We calculated ionisation energy and electron affinity for 11 films with (100) faces. The method was PBEsol, and the program was VASP. The crystal structures were relaxed beforehand with PBE.

| crystal | crystal structure | film | ionisation energy (eV) | electron affinity (eV) |
|---|---|---|---|---|
| SnSiO4(100) | P-42_1m | 11.3 Å | 7.5 | 5.6 |
| HfSnO4(100) | P-42_1m | 7.3 Å | 7.8 | 5.6 |
| PdPtS2(100) | P2/m | 9.2 Å | 5.4 | 5.3 |
| TaAs(100) | I4_1md | 3.5 Å | 5.0 | 4.9 |
| TiO2(100) | C2/m | 17.6 Å | 7.5 | 4.8 |
| Si5Ge2C(100) | I-4 | 13.2 Å | 4.9 | 4.5 |
| Al2Ga3P5(100) | I-4m2 | 7.8 Å | 5.5 | 4.3 |
| ZrTiO4(100) | I-4m2 | 5.9 Å | 6.7 | 4.1 |
| LiP5(100) | Pna2_1 | 10.5 Å | 4.5 | 3.9 |
| TiBrCl(100) | P4/nmm | 9.2 Å | 3.6 | 3.5 |
| NaAlGe(100) | P4/nmm | 4.2 Å | 3.2 | 3.1 |

As a tendency, a higher ionisation energy goes with a larger electron affinity. The tendency does not hold for ZrTiO4(100) and TaAs(100). ZrTiO4(100) has a higher ionisation energy (6.7 eV vs. 5.0 eV). Its electron affinity is nonetheless smaller (4.1 eV vs. 4.9 eV).

The ionisation energy ranges from 3.2 eV for NaAlGe(100) to 7.8 eV for HfSnO4(100). For the 4 crystals that contain oxygen, the mean ionisation energy is 7.4 eV. For the rest it is 4.6 eV.